**Computed densities of states near the Fermi level of some crystals that contain vanadium**

The table collects calculated densities of states near the Fermi level for 6 crystals that contain vanadium. The method was PBEsol, and the program FLEUR MaX-R8.1. Before these calculations, the structures were relaxed with PBE+D3(BJ). Unlike the other columns, the mean atomic mass was not calculated but taken from the formula.

\begin{tabular}{lrr}
\hline
crystal & DOS within 0.2 eV of the Fermi level (states/eV per atom) & mean atomic mass (u) \\
\hline
VPtTe4 (P2/m) & 0.61 & 126.07 \\
VSnSeS3 (P3m1) & 0.26 & 57.47 \\
VS2 (CdI2 type) & 0.67 & 38.35 \\
VSe2 (CdI2 type) & 0.79 & 69.63 \\
VBiS4 (P-6m2) & 0.73 & 64.69 \\
VWTe2S2 (P-6m2) & 0.41 & 92.35 \\
\hline
\end{tabular}

The density of states near the Fermi level and the mean atomic mass of these crystals do not appear to be related in any clear way. Of all the crystals listed, VSe2 has the highest density of states near the Fermi level (0.79 states/eV per atom) and VSnSeS3 the lowest (0.26 states/eV per atom).